# Surface energy, density of states near the Fermi level and mean nearest-neighbour distance of films that contain arsenic

Calculated with PBEsol in GPAW 26.7.0: surface energy, density of states near the Fermi level and mean nearest-neighbour distance for 10 films that contain arsenic.

```
crystal          crystal structure    film  surface energy (J/m²)  DOS within 0.2 eV of the Fermi level (states/eV per atom)  mean nearest-neighbour distance (Å)
CdSn2As2(11-20)               R-3m   6.1 Å                    0.7                                                       0.40                               2.6930
Ta3As2P(010)                  Imm2  15.2 Å                    2.8                                                       0.35                               2.5276
InAs(001)                rock salt   8.5 Å                    0.5                                                       0.59                               2.7869
TaNbAsP(010)                  Imm2   3.4 Å                    2.1                                                       0.66                               2.4389
CaCoAgAs2(100)               I-4m2   6.2 Å                    0.8                                                       0.60                               2.4957
BaPd2As2(100)               I4/mmm   4.5 Å                    0.7                                                       0.52                               2.5895
ZnGeAs2(11-20)                 R3m   6.0 Å                    0.6                                                       0.40                               2.4044
YCuAsP(100)                 P4/nmm   3.8 Å                    1.3                                                       0.36                               2.4569
Co2AsI(11-20)                P-6m2   9.0 Å                    0.6                                                       1.04                               2.3712
AlWAs(110)                    I4mm   9.3 Å                    2.0                                                       0.62                               2.5913
```

The density of states near the Fermi level of Co2AsI(11-20), 1.04 states/eV per atom, is the highest in the table. That of Ta3As2P(010), 0.35 states/eV per atom, is the lowest. In this set, mean nearest-neighbour distance does not follow density of states near the Fermi level in any clear way.